Table of minimum direct gaps for crystals of four elements

In this exercise we work with 8 crystals of four elements, whose minimum direct gaps were computed at the rMGGAC level in VASP. The crystal structures used here had previously been relaxed with r2SCAN. The mean atomic mass is not a calculated result: it follows directly from the formula.

```
crystal,mean atomic mass (u),minimum direct gap (eV)
In4SbAsP2 (I-42m),89.74,1.2
BeAl2SiN4 (I-42m),18.39,4.3
BeAl2SiAs4 (I-42m),48.84,1.9
Zr2SiGeO8 (I-4m2),34.26,5.6
Ga4SbAsP2 (I-42m),67.19,1.5
Al2CuPSe2 (I-4m2),51.07,1.4
GaCuHg2S4 (I-4),82.84,0.5
Y2CuPSe2 (I-4m2),71.71,1.3
```

Reading down the column, Zr2SiGeO8 has the largest minimum direct gap, 5.6 eV, and GaCuHg2S4 the smallest, 0.5 eV. As a rule, though not without exceptions, a higher mean atomic mass goes with a smaller minimum direct gap in this table. Compare In4SbAsP2 with GaCuHg2S4. With 89.74 u against 82.84 u, In4SbAsP2 has the higher mean atomic mass, and still its minimum direct gap is larger: 1.2 eV against 0.5 eV.